The following table contains the density and volume per atom of 7 crystals of space group P2/m. None of the values are measured. They were obtained from calculations with PBE in VASP. While the other quantities were calculated, the mean atomic mass is obtained simply from the formula.

| crystal | mean atomic mass (u) | density (g/cm³) | volume per atom (Å³) |
|---|---|---|---|
| Ta2Al5 | 71 | 6.9 | 17.0 |
| Hf3SnSe8 | 107 | 5.9 | 29.9 |
| SiSn4 | 101 | 6.3 | 26.6 |
| Na4AgS3 | 37 | 2.0 | 31.1 |
| Sb2Se5 | 91 | 4.1 | 37.4 |
| BP2 | 24 | 2.9 | 14.0 |
| MgH2 | 9 | 1.0 | 14.1 |

Crystals with a higher mean atomic mass tend to have a higher density as well, although the relation is not strict. A case that does not fit is that of Hf3SnSe8 and Ta2Al5. The mean atomic mass is 107 u for Hf3SnSe8 and 71 u for Ta2Al5, and the density is 5.9 g/cm³ and 6.9 g/cm³, so the crystal with the higher mean atomic mass here has the lower density. The lower density of Hf3SnSe8 compared with Ta2Al5 comes from the space its atoms occupy. The volume per atom is 29.9 Å³ for Hf3SnSe8 and 17.0 Å³ for Ta2Al5, which outweighs the heavier atoms of Hf3SnSe8.